## Electron affinity, energy above the bulk, ionisation energy and layer spacing of sheets that contain selenium

For 8 sheets that contain selenium, the electron affinity, energy above the bulk, ionisation energy and layer spacing were calculated with LDA using GPAW. The results are collected in the following table.

```
crystal	form	electron affinity (eV)	energy above the bulk (J/m²)	ionisation energy (eV)	layer spacing (Å)
InSe	2 layers	4.733	0.16	5.8	8.23
HfSeS	4 layers	5.428	0.22	5.8	5.81
Ga2SeS	4 layers	4.272	0.14	5.8	7.86
ZrSe2	5 layers	5.560	0.29	5.6	5.95
GaSe	4 layers	4.186	0.15	5.4	7.91
MoSe2	4 layers	4.357	0.22	5.2	6.37
WSe2	4 layers	4.082	0.21	5.1	6.41
PtSe2	2 layers	4.845	0.43	5.0	4.84
```

The crystals ZrSe2 and WSe2 mark the two ends of the range in electron affinity, with 5.560 eV and 4.082 eV, respectively. The energy above the bulk and the electron affinity show a broad tendency to go together. Crystals with a higher energy above the bulk mostly also have a larger electron affinity. The trend does not hold for all pairs. The energy above the bulk of WSe2 is higher than that of Ga2SeS (0.21 J/m² against 0.14 J/m²), but its electron affinity is smaller (4.082 eV against 4.272 eV).